**Density, maximum zone-centre phonon frequency without LO shift and isotopically pure lattice thermal conductivity at 300 K for a set of crystals of space group I-42m**

The following 16 crystals of space group I-42m were calculated with r2SCAN in the unnamed code, and the table gives their density, maximum zone-centre phonon frequency without LO shift and isotopically pure lattice thermal conductivity at 300 K.

```json
[
  {"crystal": "InCd2AgSe4", "density (g/cm³)": 5.6, "max. phonon at Γ, no LO shift (cm⁻¹)": 204, "lattice thermal conductivity at 300 K, single isotopes (W/(m K))": 2.3},
  {"crystal": "Zn2AlAgSe4", "density (g/cm³)": 5.1, "max. phonon at Γ, no LO shift (cm⁻¹)": 361, "lattice thermal conductivity at 300 K, single isotopes (W/(m K))": 3.4},
  {"crystal": "Cu2HgSnS4", "density (g/cm³)": 5.6, "max. phonon at Γ, no LO shift (cm⁻¹)": 343, "lattice thermal conductivity at 300 K, single isotopes (W/(m K))": 2.1},
  {"crystal": "CdAg2SnSe4", "density (g/cm³)": 5.6, "max. phonon at Γ, no LO shift (cm⁻¹)": 227, "lattice thermal conductivity at 300 K, single isotopes (W/(m K))": 0.7},
  {"crystal": "Zn2InCuS4", "density (g/cm³)": 4.5, "max. phonon at Γ, no LO shift (cm⁻¹)": 337, "lattice thermal conductivity at 300 K, single isotopes (W/(m K))": 13.2},
  {"crystal": "Cu2AgAsSe4", "density (g/cm³)": 5.7, "max. phonon at Γ, no LO shift (cm⁻¹)": 239, "lattice thermal conductivity at 300 K, single isotopes (W/(m K))": 1.2},
  {"crystal": "ZnCu2GeTe4", "density (g/cm³)": 5.9, "max. phonon at Γ, no LO shift (cm⁻¹)": 223, "lattice thermal conductivity at 300 K, single isotopes (W/(m K))": 10.4},
  {"crystal": "CdAg2SnTe4", "density (g/cm³)": 5.9, "max. phonon at Γ, no LO shift (cm⁻¹)": 182, "lattice thermal conductivity at 300 K, single isotopes (W/(m K))": 1.5},
  {"crystal": "CdAg2GeTe4", "density (g/cm³)": 5.9, "max. phonon at Γ, no LO shift (cm⁻¹)": 220, "lattice thermal conductivity at 300 K, single isotopes (W/(m K))": 1.2},
  {"crystal": "Cu2ZnSnS4", "density (g/cm³)": 4.6, "max. phonon at Γ, no LO shift (cm⁻¹)": 349, "lattice thermal conductivity at 300 K, single isotopes (W/(m K))": 9.9},
  {"crystal": "Cu3SbSe4", "density (g/cm³)": 5.8, "max. phonon at Γ, no LO shift (cm⁻¹)": 205, "lattice thermal conductivity at 300 K, single isotopes (W/(m K))": 4.8},
  {"crystal": "CdAg2SiTe4", "density (g/cm³)": 5.7, "max. phonon at Γ, no LO shift (cm⁻¹)": 346, "lattice thermal conductivity at 300 K, single isotopes (W/(m K))": 1.1},
  {"crystal": "Ga4SbAsP2", "density (g/cm³)": 4.9, "max. phonon at Γ, no LO shift (cm⁻¹)": 338, "lattice thermal conductivity at 300 K, single isotopes (W/(m K))": 29.9},
  {"crystal": "TlAgHg2Te4", "density (g/cm³)": 7.2, "max. phonon at Γ, no LO shift (cm⁻¹)": 139, "lattice thermal conductivity at 300 K, single isotopes (W/(m K))": 1.0},
  {"crystal": "Cu3SbTe4", "density (g/cm³)": 6.1, "max. phonon at Γ, no LO shift (cm⁻¹)": 173, "lattice thermal conductivity at 300 K, single isotopes (W/(m K))": 6.1},
  {"crystal": "Cu2AgPSe4", "density (g/cm³)": 5.6, "max. phonon at Γ, no LO shift (cm⁻¹)": 364, "lattice thermal conductivity at 300 K, single isotopes (W/(m K))": 0.9}
]
```

In general, the maximum zone-centre phonon frequency without LO shift is lower where the density is higher. The relation is a tendency, not a rule. The tendency does not hold for Cu2AgPSe4 compared with Zn2InCuS4. With a higher density (5.6 g/cm³, against 4.5 g/cm³ for Zn2InCuS4), Cu2AgPSe4 has a higher maximum zone-centre phonon frequency without LO shift, 364 cm⁻¹ against 337 cm⁻¹. A mean maximum zone-centre phonon frequency without LO shift of 343 cm⁻¹ is found for the 3 crystals that contain sulfur, and one of 248 cm⁻¹ for the rest. In the series CdAg2SiTe4 346 cm⁻¹, CdAg2GeTe4 220 cm⁻¹, CdAg2SnTe4 182 cm⁻¹, where one element is replaced by the next heavier member of its group, the maximum zone-centre phonon frequency without LO shift falls monotonically. A similar density does not imply a similar maximum zone-centre phonon frequency without LO shift: CdAg2SnSe4 and CdAg2SiTe4 have densities of 5.6 g/cm³ and 5.7 g/cm³, but maximum zone-centre phonon frequencies without LO shift of 227 cm⁻¹ and 346 cm⁻¹.